Here the calculated band gaps are shown for 9 crystals that contain nitrogen. The values come from PBE calculations carried out in CP2K 2026.2. Before these calculations, the structures had been relaxed with a different method, PBEsol. The mean atomic mass in the table is not a result of the calculations. It follows directly from the chemical formula. With PBE, calculated band gaps tend to be smaller than the measured values.

```
crystal	structure	band gap (eV)	mean atomic mass (u)
In6PN5	P3m1	0.000	65.83
Sr3Zr3In2N2	P-4m2	0.000	79.42
Ti2NbN3	I4/mmm	0.000	38.44
Zr7HfN8	P2/m	0.000	58.07
Ga3P2N	Imm2	0.342	47.52
Ga2InN3	P3m1	0.480	49.38
SnC5N8	I-4	1.056	20.77
ScB3N4	Cm	1.155	16.68
Si2GeN4	R3m	2.596	26.40
```

As a general tendency, the mean atomic mass and the band gap move in opposite directions: crystals whose mean atomic mass is higher usually have a smaller band gap. This does not hold for Ga2InN3 and Ti2NbN3. Although Ga2InN3 has the higher mean atomic mass of the two (49.38 u against 38.44 u), its band gap is larger, at 0.480 eV against 0.000 eV.